For 8 crystals of space group P-6m2, the density and mean nearest-neighbour distance were calculated with VASP 6.6.1 at the r2SCAN level and are given in the table. Values of the mean atomic mass follow from the composition and were not obtained from the calculations.

| crystal | density (g/cm³) | mean atomic mass (u) | mean nearest-neighbour distance (Å) |
|---|---|---|---|
| ZnIn2SiO6 | 6.0 | 42 | 1.90 |
| ScGa3C3 | 4.9 | 41 | 2.02 |
| TiAlWC | 8.4 | 68 | 2.28 |
| HfAlWC | 11.4 | 100 | 2.34 |
| ZrAlWC | 8.7 | 79 | 2.36 |
| Cu3BiAs2P | 5.6 | 83 | 2.41 |
| TiMoSi2 | 5.6 | 50 | 2.57 |
| In3Au8Bi | 14.7 | 177 | 2.82 |

With 2.82 Å, In3Au8Bi has the largest mean nearest-neighbour distance in the table, while ZnIn2SiO6 has the smallest, 1.90 Å. There is a tendency for the mean nearest-neighbour distance to be larger in crystals whose mean atomic mass is higher. This does not hold for HfAlWC and TiMoSi2: HfAlWC has the higher mean atomic mass of the two, 100 u compared with 50 u, while its mean nearest-neighbour distance of 2.34 Å is smaller than the 2.57 Å of TiMoSi2.